Silver-doped crystals: computed substitution energy and density of states near the Fermi level

The table below lists substitution energy and density of states near the Fermi level for 8 silver-doped crystals, all calculated with PBE in VASP.

```
crystal,crystal structure,defect,substitution energy (eV),DOS within 0.4 eV of the Fermi level (states/eV per atom)
LiTi2O4,spinel,"Ag-doped, cell of 28 atoms",4.210,0.37
PdPt3Si4,Pm,"Ag-doped, cell of 32 atoms",2.032,0.29
LuNi2B2C,I4/mmm,"Ag-doped, cell of 30 atoms",2.017,0.43
TiPt,Pmma,"Ag-doped, cell of 32 atoms",1.968,1.04
MnPt3,Cu3Au type,"Ag-doped, cell of 32 atoms",1.566,0.86
LiGa2Ru,Heusler,"Ag-doped, cell of 32 atoms",1.103,0.41
PtIr3,Cmmm,"Ag-doped, cell of 32 atoms",1.083,1.22
FeNi6Pt,P4/mmm,"Ag-doped, cell of 32 atoms",0.895,1.15
```

Sorting by density of states near the Fermi level mostly sorts by substitution energy in reverse: crystals with a higher density of states near the Fermi level generally show a lower substitution energy. The trend breaks for Ag-doped TiPt and Ag-doped LiGa2Ru. With 1.04 states/eV per atom against 0.41 states/eV per atom, the density of states near the Fermi level of Ag-doped TiPt is higher, while its substitution energy of 1.968 eV is higher than the 1.103 eV of Ag-doped LiGa2Ru. Ag-doped LiTi2O4 comes out on top for substitution energy with 4.210 eV, while Ag-doped FeNi6Pt sits at the bottom with 0.895 eV. Averaged over the 5 crystals that contain platinum, the substitution energy is 1.509 eV. The others average 2.443 eV.

Defect energies are for neutral defects, with atoms exchanged with the pure elements.